The table lists the change in volume per atom and density of states near the Fermi level of 12 point defects in crystals that contain niobium. All values were calculated with PBEsol in GPAW.

```
crystal    crystal structure                                            defect  change in volume (%)  DOS within 0.4 eV of the Fermi level (states/eV per atom)
TiNbCo4                F-43m                        Zr-doped, cell of 24 atoms                   0.9                                                       1.42
Ti7Nb3Si6              P-62m                                          7.14% Ta                   0.5                                                       0.83
TaNbC                   P3m1                                          16.7% Sc                   1.2                                                       0.48
TaNbB2                  Amm2                                            25% Cl                   9.3                                                       0.42
TiNbAlC                P-6m2                                            25% Sn                   1.6                                                       0.37
KNb4O5F               P4/mmm                                             10% B                   1.8                                                       0.35
Ta2Nb2CN3                 Cm                                            25% Bi                   6.0                                                       0.35
TaNbN2                  Pmm2                                             25% C                   1.3                                                       0.34
NbWC2                  P-6m2                        Se-doped, cell of 32 atoms                   4.1                                                       0.33
NbC                   I4/mmm  12.5% S, +1.6% biaxial strain in the (001) plane                   2.5                                                       0.31
Ta4NbN5                 Amm2                                             20% O                   0.8                                                       0.27
NbSi3C4                 P3m1                                           6.25% N                  -0.5                                                       0.26
```

The density of states near the Fermi level ranges from 0.26 states/eV per atom for NbSi3C4 with 6.25% N to 1.42 states/eV per atom for Zr-doped TiNbCo4. There is no clear link between the change in volume per atom and the density of states near the Fermi level here. Among the crystals, 3 contain titanium. On average, their density of states near the Fermi level is 0.87 states/eV per atom. The remaining crystals average 0.35 states/eV per atom.